The table below lists the effective electron mass, minimum direct gap and effective hole mass of 17 crystals that contain lead, all calculated with PBEsol in VASP.

| crystal | structure | electron mass (mₑ) | minimum direct gap (eV) | hole mass (mₑ) |
|---|---|---|---|---|
| CdPb3Se4 | R-3m | 0.12 | 0.325 | 0.206 |
| Pb5Te4Se | I4/mmm | 0.15 | 0.387 | 0.106 |
| Ba2SnPbO6 | I4/m | 0.33 | 0.477 | 1.387 |
| PbTe | P6_3/mmc | 0.15 | 1.028 | 0.193 |
| BaSn2PbO6 | Pm | 0.22 | 1.059 | 1.237 |
| Li2GePbSe4 | I-4 | 0.75 | 1.185 | 0.788 |
| Mg3Pb2SeS4 | Imm2 | 1.05 | 1.254 | 1.279 |
| CsAgPb2Br6 | P4/mmm | 0.52 | 1.372 | 0.367 |
| ZnSn2PbO6 | R3 | 0.49 | 1.814 | 1.740 |
| Cs2MgPbBr6 | P4/mmm | 0.42 | 1.885 | 0.185 |
| Li4Ti2SiPbO10 | P-4m2 | 1.93 | 1.974 | 1.614 |
| Zr2Pb4Sb2O13 | Imm2 | 0.36 | 2.067 | 0.889 |
| Pb2TeO5 | C2/c | 0.48 | 2.263 | 1.404 |
| ZrTiPb2O6 | R3m | 1.19 | 2.708 | 0.617 |
| CsPbF3 | R3c | 0.82 | 3.287 | 0.545 |
| CaHf2PbO6 | Amm2 | 0.75 | 3.287 | 0.607 |
| SrHf2PbO6 | Amm2 | 0.74 | 3.532 | 0.645 |

There is a general tendency in the table for the minimum direct gap to increase as the effective electron mass increases. Contrary to this tendency, Li2GePbSe4 has a larger effective electron mass than Zr2Pb4Sb2O13 (0.75 mₑ against 0.36 mₑ), while its minimum direct gap is smaller (1.185 eV against 2.067 eV). Compare also Mg3Pb2SeS4 with Pb2TeO5. Although Mg3Pb2SeS4 has the larger effective electron mass, 1.05 mₑ as opposed to 0.48 mₑ, the minimum direct gap of Mg3Pb2SeS4 is smaller: 1.254 eV against 2.263 eV for Pb2TeO5.